# Crystals of space group I4/mmm that contain oxygen: calculated maximum lasting d-shell moment and maximum instantaneous d-shell moment

For 17 crystals of space group I4/mmm that contain oxygen we collect here the maximum lasting d-shell moment and maximum instantaneous d-shell moment, obtained from calculations with PBEsol+DMFT in w2dynamics 1.1.5 on the bands of Quantum ESPRESSO 7.5. The crystal structures had been relaxed beforehand with r2SCAN. The DMFT results are for the paramagnetic state at 600 K. The mean atomic mass column needs no calculation, since it is fixed by the formula of each crystal.

```
crystal        max. lasting moment of a d shell (μB)  mean atomic mass (u)  max. instantaneous moment of a d shell (μB)
Ca3V2O7                                         0.39                    28                                          1.6
Ca2VO4                                          0.63                    28                                          1.6
Ca2NbO4                                         0.34                    34                                          1.5
Sr3V2O7                                         0.45                    40                                          1.6
Sr2VO4                                          0.68                    41                                          1.6
Sr3Ru2O7                                        1.20                    48                                          1.8
Sr2RuO4                                         0.84                    49                                          1.7
La2NiO4                                         1.83                    57                                          1.9
La4Ni3O8                                        0.48                    57                                          1.1
Ba2Fe2H2Se2O                                    3.82                    62                                          3.8
Ba2Fe2Se2OF2                                    3.82                    66                                          3.8
Ba3NiO4                                         1.80                    67                                          1.9
Ba2Fe2Se2Cl2O                                   3.85                    70                                          3.9
Ba2Fe2Se2Br2O                                   3.86                    80                                          3.9
La2MoO2                                         4.51                    81                                          4.6
NbPb2O4                                         0.16                    82                                          1.4
PdPb3O4                                         0.02                    99                                          0.9
```

There is a general tendency for the maximum instantaneous d-shell moment to be larger where the maximum lasting d-shell moment is larger. One exception is La4Ni3O8: its maximum lasting d-shell moment of 0.48 μB is larger than that of Ca3V2O7 (0.39 μB), but its maximum instantaneous d-shell moment, 1.1 μB, is smaller than the 1.6 μB of Ca3V2O7. For the 4 crystals that contain selenium, the maximum instantaneous d-shell moment averages 3.8 μB. The other crystals in the table average 1.8 μB.